Calculated effective hole mass, minimum direct gap and effective electron mass of crystals of four elements

Using PW91 in ABINIT, we obtain the effective hole mass, minimum direct gap and effective electron mass of 10 crystals of four elements. The table below lists the results. Before these calculations, the crystal structures are relaxed with PBEsol.

```
crystal	structure	hole mass (mₑ)	minimum direct gap (eV)	electron mass (mₑ)
KNa2BiF6	Fm-3m	1.8	3.794	1.4
ScAlInN3	P3m1	0.7	2.300	0.5
ScGaInN3	P3m1	0.7	1.824	0.4
Mg2ZnCdS4	P3m1	0.6	1.968	0.2
CsRbGe2Cl6	P4/mmm	0.1	0.630	0.1
Mg2ZnCdSe4	P3m1	0.4	1.280	0.1
Mg2ZnCdTe4	P3m1	0.3	1.184	0.1
MgZn2CdSe4	Cm	0.3	1.268	0.1
MgZn2CdTe4	Cm	0.3	1.219	0.1
AlIn3As2P2	Cm	0.1	0.613	0.1
```

- The minimum direct gap is largest for KNa2BiF6, at 3.794 eV, and smallest for AlIn3As2P2, at 0.613 eV.
- Crystals with a larger minimum direct gap tend to have a larger effective hole mass as well, though the relation is not strict.
- An exception is Mg2ZnCdS4: its minimum direct gap of 1.968 eV is larger than that of ScGaInN3 (1.824 eV), while its effective hole mass of 0.6 mₑ is smaller than that of ScGaInN3 (0.7 mₑ).
- The series Mg2ZnCdS4 1.968 eV, Mg2ZnCdSe4 1.280 eV, Mg2ZnCdTe4 1.184 eV differs only in one element, taken from successive rows of one group, and the minimum direct gap falls throughout.

These results say nothing about whether each crystal can actually be synthesised. Some exist only as computed structures.